We calculated the maximum atomic spin moments for 9 crystals that contain silicon, using r2SCAN in VASP, and collected the results in the table that follows. The geometries used here come from an earlier relaxation with LDA. Unlike the other columns, the mean atomic mass follows from the formula alone.

```json
[
  {"crystal": "Nb2Cr2SiC3", "structure": "P3m1", "mean atomic mass (u)": 44.2, "max. spin moment of an atom (μB)": 2.141},
  {"crystal": "MnSiSb2", "structure": "P3m1", "mean atomic mass (u)": 81.6, "max. spin moment of an atom (μB)": 3.794},
  {"crystal": "CoPd6Si", "structure": "P4/mmm", "mean atomic mass (u)": 90.7, "max. spin moment of an atom (μB)": 2.321},
  {"crystal": "CoAu6Si", "structure": "P4/mmm", "mean atomic mass (u)": 158.6, "max. spin moment of an atom (μB)": 1.968},
  {"crystal": "Co7Si2Ge2", "structure": "P3m1", "mean atomic mass (u)": 55.8, "max. spin moment of an atom (μB)": 1.531},
  {"crystal": "FePd6Si", "structure": "P4/mmm", "mean atomic mass (u)": 90.3, "max. spin moment of an atom (μB)": 3.523},
  {"crystal": "Fe2Ni4SiGe", "structure": "P4/mmm", "mean atomic mass (u)": 55.9, "max. spin moment of an atom (μB)": 2.773},
  {"crystal": "MnCoSi", "structure": "Pnma", "mean atomic mass (u)": 47.3, "max. spin moment of an atom (μB)": 3.113},
  {"crystal": "EuSiCO", "structure": "P3m1", "mean atomic mass (u)": 52.0, "max. spin moment of an atom (μB)": 6.133}
]
```

If you run down the column, EuSiCO has the largest maximum atomic spin moment at 6.133 μB, and Co7Si2Ge2 has the smallest at 1.531 μB. Knowing the maximum atomic spin moment of a crystal here doesn't tell you much about its mean atomic mass, since the two aren't related in any obvious way. The 4 crystals that contain cobalt have a mean maximum atomic spin moment of 2.233 μB, while the others average 3.673 μB.